Using UPET 0.3.1 with PET-OMat-S, we computed the formation energy, density and mean nearest-neighbour distance of 8 crystals that contain tungsten. The table summarizes the results. The mean atomic mass is not a calculated result but follows from the formula.

\begin{tabular}{lrrrrr}
\hline
crystal & structure & formation energy (eV/atom) & density (g/cm³) & mean atomic mass (u) & mean nearest-neighbour distance (Å) \\
\hline
TaCr2WP4 & Amm2 & -0.52 & 8.905 & 74.1 & 2.383 \\
TaWN2 & Cm & -0.45 & 13.003 & 98.2 & 1.990 \\
VW4Si7Ge3 & Cm & -0.22 & 9.462 & 80.1 & 2.596 \\
TaWMoAs3 & R3 & -0.18 & 11.279 & 114.3 & 2.578 \\
TiAlW & Fmm2 & -0.18 & 8.906 & 86.2 & 2.699 \\
Al5W & R32 & -0.14 & 5.713 & 53.1 & 2.728 \\
CuWN2 & P6\_3/mmc & 0.06 & 11.264 & 68.8 & 2.141 \\
TiNiCuW & F-43m & 0.15 & 10.659 & 88.5 & 2.616 \\
\hline
\end{tabular}

- The highest density in the table belongs to TaWN2 (13.003 g/cm³), the lowest to Al5W (5.713 g/cm³).
- Broadly, a higher mean atomic mass goes with a higher density in this set.
- Despite a mean atomic mass of 86.2 u, higher than the 68.8 u of CuWN2, TiAlW has a density of 8.906 g/cm³, which is lower than the 11.264 g/cm³ of CuWN2.
- More room per atom explains why TiAlW is less dense than CuWN2 despite its heavier atoms. The volume per atom is 16.08 Å³ for TiAlW and 10.15 Å³ for CuWN2.